Computed work function and density of states near the Fermi level for sheets that contain tellurium

Here we look at 15 sheets that contain tellurium. For each one, LDA calculations in GPAW gave the work function and density of states near the Fermi level shown in the table. All structures had first been relaxed with a separate method, r2SCAN+D3(BJ).

```
crystal                        form  work function (eV)  DOS within 0.2 eV of the Fermi level (states/eV per atom)
Ga2GePbTe2                 2 layers               4.366                                                      0.054
ZrHfTe2Se2                 2 layers               5.235                                                      0.150
Hf2Te3S                single layer               4.980                                                      0.210
WMoTe4                     2 layers               4.774                                                      0.211
Zr2Te3Se                   3 layers               5.200                                                      0.215
TaPtTe5                    2 layers               4.922                                                      0.265
MoTe2                      2 layers               4.799                                                      0.268
SnTeS                      2 layers               5.023                                                      0.349
CuTe                       2 layers               4.796                                                      0.371
In2Te3                     2 layers               5.528                                                      0.445
Ti2PTe2     turned 180°, Te over Te               5.142                                                      0.459
PtTe                       3 layers               4.770                                                      0.492
HfTaTe4                    4 layers               4.789                                                      0.516
HfTaTe2S2              single layer               4.865                                                      0.544
NbWTe4                 single layer               5.254                                                      0.725
```

In this table, work function and density of states near the Fermi level show no clear relation. A similar work function does not mean a similar density of states near the Fermi level. ZrHfTe2Se2 and NbWTe4 have a work function of 5.235 eV and 5.254 eV, but a density of states near the Fermi level of 0.150 states/eV per atom and 0.725 states/eV per atom. The largest work function in the table belongs to In2Te3 (5.528 eV), the smallest to Ga2GePbTe2 (4.366 eV).